## Table of lattice parameter a and density for crystals of space group P3 that contain nitrogen

This entry lists 9 crystals of space group P3 that contain nitrogen together with their lattice parameter a and density, which I obtained from PBE calculations in VASP.

| crystal | a (Å) | density (g/cm³) |
|---|---|---|
| BaNa2MgPNO8 | 5.207 | 3.7 |
| AlGaInB3P3N3 | 5.630 | 4.2 |
| TiWCN | 5.153 | 9.8 |
| Ta3NbV2N6 | 5.146 | 10.4 |
| Ti2Ta3WN6 | 5.174 | 11.3 |
| Zr2HfW3N6 | 5.276 | 11.7 |
| Hf3WMo2N6 | 5.256 | 11.8 |
| ZrHf2W3N6 | 5.268 | 12.8 |
| Hf3W2MoN6 | 5.255 | 12.8 |

Of all entries, AlGaInB3P3N3 comes out with the largest lattice parameter a (5.630 Å), while Ta3NbV2N6 has the smallest (5.146 Å). In this set the lattice parameter a does not follow the density in any clear way. PBE usually gives volumes slightly larger than measured, and so densities slightly too low.